**Table: band gaps of crystals of four elements**

For 8 crystals of four elements, the table lists band gaps. These are calculated values, obtained with r2SCAN in GPAW 26.7.0. The crystal structures themselves come from an earlier relaxation with PBEsol. The mean atomic mass follows from the formula alone and needs no calculation of this kind.

```
crystal,structure,band gap (eV),mean atomic mass (u)
Si7GeSnC7,P3m1,0.0,29.50
MgZnSn2O6,Pm,0.8,42.31
CaGaGeH,P3m1,0.7,45.86
InFeH2Se4,Pm,0.0,61.07
Ga3InAsP3,P3m1,1.1,61.48
Cs2GeSnCl6,P4/mmm,0.3,66.99
HfTiPb2O6,Amm2,3.1,73.68
Mg2Cd4Te5Se,Cm,1.6,101.27
```

The 3 crystals that contain germanium have a mean band gap of 0.3 eV, compared with 1.3 eV for the rest. In most cases a larger band gap goes with a higher mean atomic mass, although there are exceptions. Take MgZnSn2O6 and InFeH2Se4, which do not fit: the band gap of MgZnSn2O6 is larger (0.8 eV, against 0.0 eV for InFeH2Se4), whilst its mean atomic mass is lower (42.31 u, against 61.07 u).